This table gathers calculated minimum direct gaps for 9 crystals of two elements. The calculations were done in Quantum ESPRESSO 7.5 with r2SCAN. The crystal structures had been relaxed with PBEsol before these calculations. Note for the mean atomic mass: it comes from the formula alone, not from the calculations.

| crystal | structure | mean atomic mass (u) | minimum direct gap (eV) |
|---|---|---|---|
| Ta2S5 | Pbam | 74.60 | 0.65 |
| MoN2 | P6_3/mmc | 41.32 | 1.41 |
| CdS | wurtzite | 72.23 | 1.52 |
| TiO2 | P2_1/c | 26.62 | 2.80 |
| CdF2 | fluorite | 50.14 | 4.15 |
| Sc2O3 | P-3m1 | 27.58 | 4.58 |
| Al2O3 | R3m | 20.39 | 4.84 |
| YF3 | R-3c | 36.48 | 8.04 |
| CO2 | C2 | 14.67 | 8.36 |

CO2 has the largest minimum direct gap here, 8.36 eV, while Ta2S5 has the smallest minimum direct gap, 0.65 eV. The minimum direct gap and the mean atomic mass mostly move in opposite directions here. Not every pair fits. YF3 has a minimum direct gap of 8.04 eV and TiO2 one of 2.80 eV, so the minimum direct gap of YF3 is larger, but the mean atomic mass of YF3 is higher: 36.48 u, compared with 26.62 u for TiO2.